# Results for films that contain phosphorus, electron affinity, ionisation energy and band gap

Here are the calculated electron affinity, ionisation energy and band gap for 8 films that contain phosphorus, obtained with SCAN in GPAW 26.7.0. The geometries come from a prior relaxation with PBEsol.

```
crystal,crystal structure,film,electron affinity (eV),ionisation energy (eV),band gap (eV)
AlP(110),zinc blende,7.7 Å,4.351,6.1,1.73
GaIn2P3(100),I-4m2,10.1 Å,4.202,5.4,1.18
GaP(110),zinc blende,3.8 Å,3.739,5.8,2.11
Al3As2P(010),Cc,11.9 Å,4.407,5.7,1.30
Al2GaAs2P(11-20),P3m1,5.9 Å,5.079,5.6,0.52
Al3Ga2As3P2(010),Cm,7.9 Å,4.207,5.6,1.42
GaBP2(11-20),P3m1,5.2 Å,5.322,5.6,0.23
AlGa2P3(100),Imm2,3.9 Å,3.749,6.0,2.26
```

Of the crystals in the table, GaBP2(11-20) has the largest electron affinity, 5.322 eV, and GaP(110) the smallest electron affinity, 3.739 eV. On the whole, the electron affinity is smaller where the band gap is larger. An exception is AlP(110): its band gap is larger than that of GaIn2P3(100) (1.73 eV against 1.18 eV), yet its electron affinity is larger (4.351 eV against 4.202 eV).